Below are the cohesive energies of 8 crystals of four elements. They come from PBEsol calculations in VASP. We used structures relaxed with HSE06. Unlike the other columns, the mean atomic mass needs no calculation. The formula gives it.

```
crystal,cohesive energy (eV/atom),mean atomic mass (u)
LiAgB2O4 (I-4),5.8,25
MgZnC2N4 (P2/m),5.5,21
LiAgB2S4 (I-4),4.5,33
AgTeCN (R3m),4.4,65
AlB2SbAs2 (P3m1),4.4,53
LiAgB2Se4 (I-4),4.1,57
AlCdAsS (R3m),3.5,62
ZnAlSbSe (R3m),3.2,73
```

In most cases, a higher cohesive energy goes with a lower mean atomic mass. An exception is AgTeCN. Its cohesive energy of 4.4 eV/atom is higher than the 4.1 eV/atom of LiAgB2Se4. Its mean atomic mass of 65 u is higher than the 57 u of LiAgB2Se4. The 3 crystals that contain aluminium have a mean cohesive energy of 3.7 eV/atom. The others have a mean of 4.9 eV/atom. In the series LiAgB2O4 5.8 eV/atom, LiAgB2S4 4.5 eV/atom, LiAgB2Se4 4.1 eV/atom, one element moves down its group. The cohesive energy falls at each step. For cohesive energy, LiAgB2O4 stands at the top with 5.8 eV/atom. ZnAlSbSe stands at the bottom with 3.2 eV/atom.